A table of change in volume per atom, density of states near the Fermi level and distance to the site's neighbours for point defects in crystals that contain silicon

Using VASP with r2SCAN, we obtained the change in volume per atom, density of states near the Fermi level and distance to the site's neighbours of 14 point defects in crystals that contain silicon, listed below.

| crystal | crystal structure | defect | change in volume (%) | DOS within 0.4 eV of the Fermi level (states/eV per atom) | mean distance to neighbours (Å) |
|---|---|---|---|---|---|
| V5SiB2 | I4/mcm | 12.5% C | -0.7 | 0.37 | 1.880 |
| TaSiC2 | P3m1 | In-doped, cell of 36 atoms | 0.7 | 0.29 | 2.220 |
| Si2GeC | P3m1 | Sn-doped, cell of 36 atoms | 1.5 | 0.20 | 2.437 |
| Si3Sn | C2/m | 25% Ga | -3.4 | 0.09 | 2.480 |
| Si3Ge3C2 | P3m1 | Sb-doped, cell of 32 atoms | 2.2 | 0.16 | 2.492 |
| Si3Ge3Sn4 | Imm2 | 25% As | -3.0 | 0.21 | 2.503 |
| Ti2MoSi2 | P4/mbm | Cr-doped, cell of 30 atoms | -0.8 | 0.47 | 2.507 |
| ZrTiSi2 | P2_1/m | 25% Al | 3.3 | 0.44 | 2.704 |
| Mo3Si | Fm-3m | Ga-doped, cell of 32 atoms | 0.6 | 0.69 | 2.705 |
| WSi2 | I4/mmm | Ca-doped, cell of 27 atoms | 3.6 | 0.18 | 2.724 |
| TaSiAs | P4/nmm | 12.5% Zr | 1.4 | 0.23 | 2.738 |
| Pd2SiGe | Pmn2_1 | 12.5% In | 1.1 | 0.26 | 2.765 |
| Ti4Si3Ge | Fmmm | 16.7% Al | 0.7 | 0.56 | 2.775 |
| TiTaSi2 | P-6m2 | Hf-doped, cell of 36 atoms | 0.6 | 0.46 | 2.844 |

Ca-doped WSi2 shows the largest change in volume per atom in the table, at 3.6 %, while Si3Sn with 25% Ga shows the smallest, at -3.4 %. We find no clear connection between the change in volume per atom and the distance to the site's neighbours in this set.